The table contains 7 crystals that contain rhodium together with their elastic constant C12 and shear modulus, which were calculated with PET-OMat-S in UPET.

```
crystal,structure,C12 (GPa),shear modulus (GPa)
Co2RhW,P4/mmm,212.5,135.57
TaCo2Rh,P4/mmm,196.5,134.29
Al6Co2RhIr3,P-3m1,142.4,87.22
Rh4SnAs,R-3m,141.8,40.35
Al4CoRh,R-3m,91.0,33.91
NaRhGe3,I4mm,56.9,14.02
Cs4AuRhC4,P-3m1,19.4,9.96
```

- Every crystal held the same place in the ranking by shear modulus as in the ranking by elastic constant C12.
- The highest elastic constant C12 in the table was found for Co2RhW, at 212.5 GPa, while the lowest elastic constant C12 was that of Cs4AuRhC4, at 19.4 GPa.
- Splitting the table into the 4 crystals that contain cobalt and the rest gave a mean elastic constant C12 of 160.6 GPa for the first group and 72.7 GPa for the second.